**Effective hole mass, formation energy and band gap across crystals that contain fluorine**

The table lists the effective hole mass, formation energy and band gap of 9 crystals that contain fluorine, all calculated with rev-vdW-DF2 in VASP.

| crystal | hole mass (mₑ) | formation energy (eV/atom) | band gap (eV) |
|---|---|---|---|
| GeF2 (P2_12_12_1) | 2.42 | −2.1824 | 4.083 |
| BaSn2PbF8 (C2/m) | 2.60 | −2.7820 | 3.938 |
| SrGeI2F2 (R-3m) | 0.67 | −1.8022 | 2.213 |
| CaSnI2F2 (P4mm) | 0.99 | −2.3143 | 2.052 |
| SnPbI2F2 (P4mm) | 0.88 | −1.6517 | 1.573 |
| LiBiNF (P3m1) | 1.86 | −1.0811 | 1.474 |
| AgBiNF (P3m1) | 1.11 | −0.2256 | 1.099 |
| GeSnI2F2 (R-3m) | 0.50 | −1.2728 | 1.067 |
| CuBiNF (P3m1) | 2.26 | −0.2785 | 0.492 |

The band gap spans from 0.492 eV for CuBiNF to 4.083 eV for GeF2. The band gap and the formation energy tend to move in opposite directions. Where the band gap is larger, the formation energy is mostly lower. Compare GeF2 and BaSn2PbF8: the band gap is 4.083 eV for GeF2 and 3.938 eV for BaSn2PbF8, while the formation energy is −2.1824 eV/atom and −2.7820 eV/atom. Against the tendency, the formation energy of GeF2 is higher.